**Crystals that contain chromium: degree of spin polarisation near the Fermi level, density of states near the Fermi level and maximum atomic spin moment**

Calculated with r2SCAN in VASP 6.6.1, the degree of spin polarisation near the Fermi level, density of states near the Fermi level and maximum atomic spin moment of 13 crystals that contain chromium are set out below. The structures used had previously been relaxed with PBEsol. The mean atomic mass requires no calculation, being determined by the formula.

\begin{tabular}{lrrrr}
\hline
crystal & degree of spin polarisation (\%) & mean atomic mass (u) & DOS within 0.2 eV of the Fermi level (states/eV per atom) & max. spin moment of an atom (μB) \\
\hline
CrGe2Se3 (Immm) & 99.54 & 72 & 0.25 & 3.81 \\
NbCr2AlSe6 (R3) & 96.74 & 70 & 0.25 & 2.90 \\
ZrTi2CrC4 (C2/m) & 50.34 & 36 & 0.29 & 2.04 \\
MnCr3Te4 (P2/m) & 36.46 & 90 & 0.50 & 4.07 \\
CrCd2Ge2 (Imm2) & 30.20 & 84 & 0.29 & 3.91 \\
CrFeSiGe (P2\_1) & 29.66 & 52 & 0.65 & 1.88 \\
HfTiCr2N2 (Pm) & 28.58 & 60 & 0.32 & 1.60 \\
Cr2NiS4 (C2/m) & 20.11 & 42 & 0.54 & 2.87 \\
CrAu3 (Cu3Au type) & 14.85 & 161 & 0.32 & 4.00 \\
MnCr4FeB4 (P4/m) & 13.93 & 36 & 0.56 & 2.07 \\
CrGe (P2\_13) & 13.82 & 62 & 0.73 & 1.82 \\
CrAs (Pnma) & 12.81 & 63 & 0.33 & 2.79 \\
MnCrB8 (C2/m) & 6.83 & 19 & 0.10 & 0.77 \\
\hline
\end{tabular}

Crystals with a higher mean atomic mass tend to have a larger maximum atomic spin moment as well. The tendency does not hold for HfTiCr2N2 and MnCr4FeB4. Here the crystal with the higher mean atomic mass, HfTiCr2N2 (60 u against 36 u), has the smaller maximum atomic spin moment (1.60 μB against 2.07 μB). The largest maximum atomic spin moment in the table belongs to MnCr3Te4, at 4.07 μB, and the smallest to MnCrB8, at 0.77 μB.